We calculated the density and volume per atom of 16 crystals of three elements with MACE-MPA-0 in MACE 0.3.16, and the table collects the results. The mean atomic mass was obtained from the chemical formula rather than from the calculations.

| crystal | structure | mean atomic mass (u) | density (g/cm³) | volume per atom (Å³) |
|---|---|---|---|---|
| TiIrO3 | R3c | 58 | 9.015 | 10.613 |
| Hg6PbTe7 | R3m | 165 | 7.072 | 38.642 |
| AlNiCu | Cm | 50 | 6.732 | 12.269 |
| RuWO5 | Amm2 | 52 | 6.356 | 13.619 |
| GdMgGa | P-62m | 84 | 5.999 | 23.185 |
| TiMoB4 | Pmmm | 31 | 5.984 | 8.651 |
| Mg4Ta2O9 | P3c1 | 40 | 5.961 | 11.200 |
| ZrGeO4 | P-4m2 | 38 | 5.710 | 11.043 |
| Ge2PbS3 | Immm | 75 | 5.497 | 22.587 |
| LiInO2 | P-6m2 | 38 | 4.968 | 12.847 |
| Zr3TiO8 | Immm | 37 | 4.911 | 12.667 |
| Y3AlN | Pm-3m | 62 | 4.662 | 21.922 |
| MnGe3S4 | Pmmm | 50 | 4.260 | 19.544 |
| NbSe2F | Amm2 | 67 | 4.049 | 27.667 |
| LiNbO3 | C2/m | 30 | 3.877 | 12.664 |
| RbKCl2 | P4/mmm | 49 | 2.312 | 35.098 |

The largest volume per atom belongs to Hg6PbTe7, at 38.642 Å³. The smallest belongs to TiMoB4, at 8.651 Å³. A larger volume per atom tends to go with a higher mean atomic mass in this table.

LiInO2 and TiIrO3 go against this tendency: LiInO2 has the larger volume per atom (12.847 Å³ against 10.613 Å³), yet its mean atomic mass, 38 u, is lower than that of TiIrO3, 58 u. RbKCl2 and Y3AlN also do not follow the rule. Judged by volume per atom, RbKCl2 ranks above Y3AlN (35.098 Å³ against 21.922 Å³), whereas its mean atomic mass is lower than that of Y3AlN, at 49 u compared with 62 u. The 7 crystals that contain oxygen have a mean volume per atom of 12.093 Å³, the others one of 23.285 Å³.